We start from 12 crystals that contain lithium. For each of them the table gives the Debye temperature, Young's modulus and minimum optical phonon frequency, calculated at the PET-OMAD-S level with UPET.

```json
[
  {"crystal": "LiGaSnS4", "structure": "I-4", "elastic Debye temperature (K)": 241.5, "Young's modulus (GPa)": 36.35, "min. optical phonon at Γ (cm⁻¹)": 94},
  {"crystal": "Li2GaPb", "structure": "P4/mmm", "elastic Debye temperature (K)": 203.5, "Young's modulus (GPa)": 44.13, "min. optical phonon at Γ (cm⁻¹)": -39},
  {"crystal": "Li3MgAl4", "structure": "P-4m2", "elastic Debye temperature (K)": 400.5, "Young's modulus (GPa)": 47.56, "min. optical phonon at Γ (cm⁻¹)": 163},
  {"crystal": "Li3MgCd4", "structure": "P-4m2", "elastic Debye temperature (K)": 244.1, "Young's modulus (GPa)": 54.49, "min. optical phonon at Γ (cm⁻¹)": 37},
  {"crystal": "BaLi4N2", "structure": "I4_1/amd", "elastic Debye temperature (K)": 369.1, "Young's modulus (GPa)": 60.16, "min. optical phonon at Γ (cm⁻¹)": 57},
  {"crystal": "BaLiAs", "structure": "P6_3/mmc", "elastic Debye temperature (K)": 262.7, "Young's modulus (GPa)": 62.89, "min. optical phonon at Γ (cm⁻¹)": 62},
  {"crystal": "LiIn2Pt", "structure": "Heusler", "elastic Debye temperature (K)": 211.6, "Young's modulus (GPa)": 75.36, "min. optical phonon at Γ (cm⁻¹)": 114},
  {"crystal": "LiYS2", "structure": "R-3m", "elastic Debye temperature (K)": 370.9, "Young's modulus (GPa)": 77.45, "min. optical phonon at Γ (cm⁻¹)": 161},
  {"crystal": "LiMgRhSn", "structure": "F-43m", "elastic Debye temperature (K)": 335.4, "Young's modulus (GPa)": 110.34, "min. optical phonon at Γ (cm⁻¹)": 147},
  {"crystal": "Li2TiMoO6", "structure": "R3", "elastic Debye temperature (K)": 557.1, "Young's modulus (GPa)": 141.58, "min. optical phonon at Γ (cm⁻¹)": 164},
  {"crystal": "LiTi2N3", "structure": "Cmcm", "elastic Debye temperature (K)": 663.5, "Young's modulus (GPa)": 183.55, "min. optical phonon at Γ (cm⁻¹)": 204},
  {"crystal": "LiCo2Ge", "structure": "Heusler", "elastic Debye temperature (K)": 537.8, "Young's modulus (GPa)": 247.59, "min. optical phonon at Γ (cm⁻¹)": 232}
]
```

Crystals with a higher minimum optical phonon frequency mostly have a higher Debye temperature as well, although this is a tendency rather than a strict rule. Compare LiIn2Pt with BaLi4N2. Although LiIn2Pt has the higher minimum optical phonon frequency of the two (114 cm⁻¹ against 57 cm⁻¹), its Debye temperature of 211.6 K is lower than the 369.1 K of BaLi4N2. No crystal in the table exceeds LiCo2Ge in minimum optical phonon frequency (232 cm⁻¹), and none falls below Li2GaPb (-39 cm⁻¹). The phonon frequencies listed here include negative numbers. These should be read as imaginary frequencies, which mean that this form of the structure is not stable.